## Calculated substitution energy, change in volume per atom and distance to the site's neighbours for phosphorus-doped crystals

Each row holds one of 15 phosphorus-doped crystals, with its substitution energy, change in volume per atom and distance to the site's neighbours as calculated by r2SCAN in the unnamed plane-wave code.

| crystal | crystal structure | defect | substitution energy (eV) | change in volume (%) | mean distance to neighbours (Å) |
|---|---|---|---|---|---|
| LiAsSe2 | C2/m | P-doped, cell of 32 atoms | 0.2 | -0.4 | 2.3259 |
| AlN | zinc blende | P-doped, cell of 54 atoms | 4.6 | 2.9 | 2.1685 |
| BeO | wurtzite | P-doped, cell of 72 atoms | 11.6 | 3.2 | 1.9715 |
| MgSe | wurtzite | P-doped, cell of 48 atoms | 3.2 | -0.1 | 2.5703 |
| HgSe | zinc blende | P-doped, cell of 54 atoms | 1.3 | -0.7 | 2.4570 |
| ZnCu2GeSe4 | I-42m | P-doped, cell of 32 atoms | 0.7 | -1.0 | 2.2651 |
| NbN | WC type | P-doped, −0.5% biaxial strain in the (0001) plane, cell of 54 atoms | 3.1 | 0.8 | 2.3391 |
| InGaZnO4 | R3m | P-doped, cell of 28 atoms | 6.9 | 5.1 | 2.3922 |
| Cd3Se2S | Cm | P-doped, cell of 36 atoms | 2.5 | 0.0 | 2.5120 |
| Y2CS | R-3m | P-doped, cell of 28 atoms | -2.3 | 2.3 | 2.7165 |
| ZnS | R3m | P-doped, cell of 40 atoms | 2.6 | 0.1 | 2.3220 |
| Zn3Hg2S5 | R3m | P-doped, cell of 30 atoms | 2.4 | -0.1 | 2.3217 |
| CdCu2SnSe4 | I-42m | P-doped, cell of 32 atoms | 1.0 | -1.0 | 2.3612 |
| Cu2ZnSnS4 | I-42m | P-doped, cell of 32 atoms | 2.0 | -1.9 | 2.2654 |
| Ti2AlN | P6_3/mmc | P-doped, cell of 32 atoms | 3.6 | 3.6 | 2.2521 |

As a rule, though not without exceptions, the substitution energy is higher where the change in volume per atom is larger. Compare P-doped Y2CS with P-doped Cu2ZnSnS4: P-doped Y2CS has a larger change in volume per atom (2.3 % against -1.9 %), and still its substitution energy is lower (-2.3 eV against 2.0 eV). The table's highest substitution energy belongs to P-doped BeO (11.6 eV), its lowest to P-doped Y2CS (-2.3 eV).